## Point defects in crystals that contain arsenic: gap between filled and empty levels and maximum atomic spin moment

Calculations with HSE06@PBE in GPAW gave the gap between filled and empty levels and maximum atomic spin moment of 13 point defects in crystals that contain arsenic shown in the table. Input structures: relaxed with PBEsol.

```
crystal    crystal structure                                      defect  gap between filled and empty levels (eV)  max. spin moment of an atom (μB)
NaLiAsPN4                I-4                   O-doped, cell of 32 atoms                                       1.5                             0.210
Al2AsPO8                 I-4                Al vacancy, cell of 23 atoms                                       1.9                             0.452
CsRbSiAs2               Ima2                  Sn-doped, cell of 30 atoms                                       0.7                             0.162
As2S3                      –           Cl-doped, sheet, cell of 20 atoms                                       1.6                             0.262
As2Se3                     –  Se-on-As antisite, sheet, cell of 30 atoms                                       1.1                             0.196
Li2NbAsO6                 R3                  Mo-doped, cell of 40 atoms                                       1.6                             0.626
Al4As3P                P-43m           As interstitial, cell of 65 atoms                                       0.8                             0.224
LiAsF6                   R-3            F interstitial, cell of 33 atoms                                       4.5                             0.560
LiAsO3                   R-3                   F-doped, cell of 40 atoms                                       1.5                             0.244
Li3AsO4               Pmn2_1                   F-doped, cell of 32 atoms                                       2.0                             0.224
CsAs4F13                 I-4   F vacancy (site 4 of 4), cell of 35 atoms                                       2.7                             0.337
NaAs3H2O9                P-1  As vacancy (site 1 of 3), cell of 29 atoms                                       3.0                             0.613
Na3AsSe3               P2_13                  Si-doped, cell of 28 atoms                                       1.4                             0.190
```

The data show a general tendency for maximum atomic spin moment to increase as gap between filled and empty levels increases. The F vacancy in CsAs4F13 and Mo-doped Li2NbAsO6 do not follow this tendency. The gap between filled and empty levels of the F vacancy in CsAs4F13 is larger (2.7 eV vs. 1.6 eV), yet its maximum atomic spin moment is smaller than that of Mo-doped Li2NbAsO6 (0.337 μB vs. 0.626 μB). Another case: F-doped Li3AsO4 has a larger gap between filled and empty levels than Cl-doped As2S3 (2.0 eV vs. 1.6 eV), while the maximum atomic spin moment of F-doped Li3AsO4 (0.224 μB) is smaller than that of Cl-doped As2S3 (0.262 μB).